Table 1 lists the mean nearest-neighbour distance, elastic constant C11, minimum optical phonon frequency and elastic constant C33 of 12 crystals of space group P-3m1. I calculated all values with PET-MAD-S 1.6 in UPET.

```
crystal      mean nearest-neighbour distance (Å)  C11 (GPa)  min. optical phonon at Γ (cm⁻¹)  C33 (GPa)
InAu3Ge4                                   2.693      85.79                             13.6       94.1
HgPb2S3                                    2.901      63.57                           -100.7       87.7
InAuPd2Sn2                                 2.784     120.34                             38.3       91.0
Ti3Al2Mo3C4                                2.219     281.05                             65.7      283.8
Mg3P2                                      2.584     131.21                            162.4      110.0
KTiS2                                      2.647     107.30                            112.8      145.6
SrCa2F6                                    2.360     128.71                             94.4      131.0
LiCu3Sn2                                   2.518      86.71                             42.6      140.5
Al6CuPt2                                   2.527     169.13                             68.6      187.7
Be2HgP2                                    2.343     136.82                            -50.8      105.8
Cs2NaF3                                    2.730      31.11                             46.9       47.4
TiV2C3                                     2.096     443.61                            166.6      414.2
```

The calculated minimum optical phonon frequency is lowest for HgPb2S3, with -100.7 cm⁻¹, and highest for TiV2C3, with 166.6 cm⁻¹. On the whole, the elastic constant C33 rises with the minimum optical phonon frequency: where the minimum optical phonon frequency is higher, the elastic constant C33 is mostly higher too. The trend breaks down for Mg3P2 relative to Ti3Al2Mo3C4. Its minimum optical phonon frequency is higher, at 162.4 cm⁻¹ against 65.7 cm⁻¹, but its elastic constant C33 is lower, at 110.0 GPa against 283.8 GPa. The 3 crystals that contain titanium have a mean minimum optical phonon frequency of 115.0 cm⁻¹, compared with 35.0 cm⁻¹ for the remaining ones. Some of the phonon frequencies in the table are negative. These denote imaginary frequencies, and they show that the corresponding structure is not stable in this form.